# Computed band gap, volume per atom, effective electron mass and density across crystals of space group Cm

The band gap, volume per atom, effective electron mass and density of 8 crystals of space group Cm follow, all computed in Quantum ESPRESSO 7.5 with PBEsol.

| crystal | band gap (eV) | volume per atom (Å³) | electron mass (mₑ) | density (g/cm³) |
|---|---|---|---|---|
| Cd6TeS5 | 0.4 | 26.240 | 0.09 | 5.1 |
| Zn5CdTe2S4 | 0.7 | 22.647 | 0.12 | 5.0 |
| Mg2Sn2SeS3 | 0.7 | 21.501 | 0.35 | 4.5 |
| YScIn4N6 | 1.3 | 15.525 | 0.33 | 6.0 |
| YScGa4N6 | 2.7 | 12.681 | 0.47 | 5.4 |
| ScAl2InN4 | 2.0 | 12.552 | 0.26 | 4.5 |
| Y3Ga2InN6 | 1.3 | 12.510 | 0.18 | 6.7 |
| YScAl4N6 | 2.6 | 11.937 | 0.76 | 3.8 |

Crystals with a larger effective electron mass tend to have a larger band gap as well. Not every pair follows the rule. The effective electron mass of Mg2Sn2SeS3 is larger than that of ScAl2InN4, 0.35 mₑ against 0.26 mₑ, yet its band gap, 0.7 eV, is smaller than that of ScAl2InN4, 2.0 eV.